# Computed minimum direct gap and electron affinity for sheets that contain hafnium

We calculated the minimum direct gap and electron affinity of 8 sheets that contain hafnium with HSE06, using VASP, and collected the results in the table below. Relaxation of the structures was done separately, with PBE+D3(BJ).

```
crystal	form	minimum direct gap (eV)	electron affinity (eV)
HfTiS4	3 layers	1.0	5.49
ZrHfS4	2 layers	1.8	5.07
ZrHf3Se4S4	2 layers	1.4	5.01
HfS2	5 layers	2.7	5.00
Hf2SeS3	2 layers	1.6	4.94
HfPtS4	single layer	2.1	4.92
HfSe2	4 layers	2.2	4.90
HfSeS	single layer	2.4	4.77
```

The minimum direct gap mostly goes down as the electron affinity goes up. HfS2 and HfPtS4 go against this. HfS2 has the larger electron affinity (5.00 eV against 4.92 eV), yet its minimum direct gap is larger (2.7 eV against 2.1 eV). ZrHf3Se4S4 and HfS2 are almost level in electron affinity, at 5.01 eV and 5.00 eV. In minimum direct gap they are well apart, at 1.4 eV and 2.7 eV. By minimum direct gap, HfS2 comes out on top with 2.7 eV and HfTiS4 at the bottom with 1.0 eV.